### Computed formation energy and reflectance at 589 nm for crystals that contain sulfur

Calculated values, rev-vdW-DF2 in VASP: formation energy and reflectance at 589 nm for 9 crystals that contain sulfur, one row per crystal.

```
crystal      structure  formation energy (eV/atom)  reflectance at 589 nm (%)
HfS2          P6_3/mmc                     −1.5115                       25.5
TiS2          P6_3/mmc                     −1.3196                       27.7
Lu2S3             Pnma                     −2.1640                       29.8
TiSn3Se7S           Pm                     −0.5319                       37.4
SiSbS3             R-3                     −0.5040                       40.8
Si2Sb2TeS5          P1                     −0.4297                       44.4
PbS               Cmcm                     −0.6280                       46.1
Si2Sb2Te3S3         P1                     −0.2823                       48.6
SiSbTe2S            P1                     −0.2193                       50.3
```

SiSbTe2S has the highest reflectance at 589 nm in the table (50.3 %), and HfS2 has the lowest reflectance at 589 nm (25.5 %). The reflectance at 589 nm and the formation energy tend to rise together in this table, although a few rows break the pattern. Compare PbS and SiSbS3. The reflectance at 589 nm of PbS is higher (46.1 % against 40.8 %), and still its formation energy is lower (−0.6280 eV/atom against −0.5040 eV/atom). The 3 crystals that contain tellurium have a mean reflectance at 589 nm of 47.8 %, the others one of 34.5 %.